For 12 films that contain nitrogen we ran PBEsol calculations in Quantum ESPRESSO 7.5. The table shows the resulting mean nearest-neighbour distance and work function.

| crystal | crystal structure | film | mean nearest-neighbour distance (Å) | work function (eV) |
|---|---|---|---|---|
| ScN(001) | rock salt | 18.0 Å | 2.2019 | 3.60 |
| TaW2N3(10-10) | P-62m | 8.6 Å | 2.1134 | 4.64 |
| Ti4C3N(11-20) | R-3m | 4.5 Å | 2.0861 | 3.95 |
| ZrMoN2(11-20) | P-6m2 | 4.4 Å | 2.0828 | 3.67 |
| Zr2AlN3(001) | I4/mmm | 20.0 Å | 2.0798 | 2.41 |
| WMoN2(11-20) | P-6m2 | 5.7 Å | 2.0768 | 4.48 |
| Ti2NbN3(001) | I4/mmm | 12.8 Å | 2.0692 | 3.25 |
| Ti2N(001) | I4_1/amd | 11.0 Å | 2.0365 | 3.61 |
| Al2RuN3(010) | Pmmn | 6.2 Å | 2.0136 | 4.00 |
| Ti2VN3(110) | I4/mmm | 8.3 Å | 2.0086 | 3.14 |
| Ti2CrN3(10-10) | P-3m1 | 7.7 Å | 1.9238 | 3.70 |
| AlBPN(010) | Cm | 4.6 Å | 1.6948 | 4.38 |

Among these crystals, TaW2N3(10-10) has the largest work function (4.64 eV) and Zr2AlN3(001) the smallest (2.41 eV). Sorting by mean nearest-neighbour distance does not bring any clear order into work function for this set. WMoN2(11-20) and Ti2NbN3(001) have nearly the same mean nearest-neighbour distance (2.0768 Å and 2.0692 Å), but their work function differs clearly: 4.48 eV against 3.25 eV.